Calculated maximum zone-centre phonon frequency without LO shift and Young's modulus of crystals with the zinc-blende structure

Here we list 9 crystals with the zinc-blende structure together with their maximum zone-centre phonon frequency without LO shift and Young's modulus. The values are results of LAK calculations that we run in VASP 6.6.1.

| crystal | max. phonon at Γ, no LO shift (cm⁻¹) | Young's modulus (GPa) |
|---|---|---|
| HgS | 135.3 | 41.24 |
| InAs | 203.1 | 68.00 |
| CdS | 228.9 | 39.32 |
| GaAs | 259.4 | 114.49 |
| AlSb | 317.2 | 83.50 |
| SiGe | 411.9 | 154.54 |
| InN | 450.3 | 126.97 |
| SnC | 564.2 | 229.89 |
| SiC | 796.9 | 479.03 |

The table places SiC at one end of the maximum zone-centre phonon frequency without LO shift range, with 796.9 cm⁻¹, and HgS at the other, with 135.3 cm⁻¹. Crystals with a higher maximum zone-centre phonon frequency without LO shift mostly have a higher Young's modulus as well. One departure is seen for CdS, whose maximum zone-centre phonon frequency without LO shift of 228.9 cm⁻¹ is higher than the 135.3 cm⁻¹ of HgS, while its Young's modulus of 39.32 GPa is lower than the 41.24 GPa of HgS.